A table of longitudinal speed of sound and lattice parameter b for crystals of space group Cmcm that contain oxygen

The table below lists the longitudinal speed of sound and lattice parameter b of 6 crystals of space group Cmcm that contain oxygen. All values were calculated with r2SCAN using VASP 6.6.1.

| crystal | longitudinal speed of sound (km/s) | b (Å) |
|---|---|---|
| VAlO4 | 7.79 | 8.07 |
| VGaO4 | 6.65 | 8.20 |
| ScVO4 | 6.90 | 8.44 |
| VInO4 | 5.65 | 8.52 |
| TiAl2O5 | 9.64 | 9.35 |
| MgVO3 | 7.61 | 10.11 |

The longitudinal speed of sound of TiAl2O5, 9.64 km/s, is the highest in the table, while that of VInO4, 5.65 km/s, is the lowest. If we compare the longitudinal speed of sound with the lattice parameter b, no clear pattern appears in this set of crystals. A clear trend appears in VAlO4 7.79 km/s, VGaO4 6.65 km/s, VInO4 5.65 km/s, where only one element changes down a group: the longitudinal speed of sound decreases from each crystal to the next.